### Calculated elastic constant C33, elastic constant C13, Debye temperature and volume per atom of crystals that contain indium

Below are 10 crystals that contain indium. For each, elastic constant C33, elastic constant C13, Debye temperature and volume per atom were calculated with SevenNet-0, using SevenNet.

```
crystal      structure  C33 (GPa)  C13 (GPa)  elastic Debye temperature (K)  volume per atom (Å³)
InFe2Co4Ge        R-3m        335      172.7                          320.5                 12.47
ScInO3             R3c        207      109.4                          475.3                 12.64
ScGa2InO6         P3m1        259      100.3                          433.4                 11.96
YInCd2O5      P6_3/mmc        161       85.6                          312.3                 15.74
MnAlInCu          P4mm        102       76.9                          215.0                 15.15
InAg2Au           P3m1        128       73.5                          112.9                 19.69
In4SbAsP2        P-42m         62       35.0                          193.0                 29.57
Al2Ga3InSb6       P3m1         67       30.9                          186.0                 31.20
AlGa3In2As6       P3m1         92       30.3                          231.1                 25.65
GaIn6Sb7           R3m         58       27.4                          156.1                 35.60
```

The volume per atom is largest for GaIn6Sb7 (35.60 Å³) and smallest for ScGa2InO6 (11.96 Å³). Sorted by volume per atom, the crystals show a mostly falling elastic constant C33. A crystal with a larger volume per atom usually has a lower elastic constant C33.

InFe2Co4Ge does not follow this. Its volume per atom is larger than that of ScGa2InO6, 12.47 Å³ against 11.96 Å³. Yet its elastic constant C33 is higher: 335 GPa against 259 GPa. InFe2Co4Ge and ScInO3 have nearly the same volume per atom, 12.47 Å³ and 12.64 Å³. Their elastic constant C33 differs clearly: 335 GPa against 207 GPa.